# Mean nearest-neighbour distance and effective electron mass across a set of crystals that contain sodium

This update covers 12 crystals that contain sodium, with the mean nearest-neighbour distance and effective electron mass of each calculated with r2SCAN in VASP 6.6.1.

| crystal | mean nearest-neighbour distance (Å) | electron mass (mₑ) |
|---|---|---|
| K2NaRhF6 (Fm-3m) | 2.19 | 2.0 |
| Na2S3 (Cmc2_1) | 2.41 | 0.5 |
| Na3BN2 (P2_1/c) | 1.89 | 0.5 |
| NaCl (rock salt) | 2.81 | 0.4 |
| Na2HgS2 (I4/mmm) | 2.53 | 0.4 |
| K2Na2I2O (I4/mmm) | 2.60 | 0.3 |
| Na6SeS2 (I4/mmm) | 2.84 | 0.3 |
| NaInO2 (P6_3/mmc) | 2.13 | 0.3 |
| NaPbI3 (cubic perovskite) | 3.42 | 0.2 |
| NaIn2CuTe2Se2 (C2) | 2.58 | 0.1 |
| NaBiTe2 (I4_1/amd) | 3.14 | 0.1 |
| K3Na3Bi2 (P-6m2) | 3.40 | 0.1 |

None of the other crystals reaches the mean nearest-neighbour distance of NaPbI3, which is 3.42 Å, and none goes below that of Na3BN2, which is 1.89 Å. On the whole, the effective electron mass goes down as the mean nearest-neighbour distance goes up, although some crystals may not fit the trend. Na6SeS2 and NaIn2CuTe2Se2 go against this. The mean nearest-neighbour distance of Na6SeS2 is larger (2.84 Å versus 2.58 Å), but its effective electron mass, 0.3 mₑ, is larger than the 0.1 mₑ of NaIn2CuTe2Se2.